Results for crystals of space group P6_3mc: net spin moment per atom and volume per atom

For 17 crystals of space group P6_3mc, net spin moment per atom and volume per atom were calculated with PBE in VASP 6.6.1 and are tabulated below. Only the mean atomic mass is not a calculated quantity, as it is set by the formula.

```
crystal      net moment per atom (μB)  volume per atom (Å³)  mean atomic mass (u)
Y8In3Ni                           0.0                 27.57                  92.9
Sr4Ca3Ni3                         0.0                 31.84                  64.7
Lu8In3Co                          0.0                 25.50                 150.3
Lu8Ga3Co                          0.0                 23.43                 139.0
K3Ca3CoSb4                        0.0                 33.36                  71.2
Ca3NiCu7Sn4                       0.0                 18.60                  73.2
Na6MnAs4                          0.1                 24.93                  44.8
La4MnS6O                          0.4                 22.40                  68.2
VInCu4                            0.4                 14.17                  70.0
CaMnS3                            0.6                 20.46                  38.2
Ba3Cr8Bi4                         0.6                 24.72                 110.9
MnZnCu4                           0.6                 13.24                  62.4
Y3Cr3Co5Sn4                       0.6                 17.77                  79.5
Nb2VFe9                           1.1                 12.54                  61.6
Nb2CrCo9                          1.1                 12.19                  64.0
LiFeO2                            1.2                  9.39                  23.7
GdCuSn                            2.3                 22.33                 113.2
```

Broadly, a crystal with a larger volume per atom has a smaller net spin moment per atom. Compared with Ca3NiCu7Sn4, Ba3Cr8Bi4 has a larger volume per atom (24.72 Å³, 18.60 Å³) and still a larger net spin moment per atom (0.6 μB, 0.0 μB). Similar volume per atom, different net spin moment per atom: La4MnS6O has 22.40 Å³ and 0.4 μB, GdCuSn has 22.33 Å³ and 2.3 μB.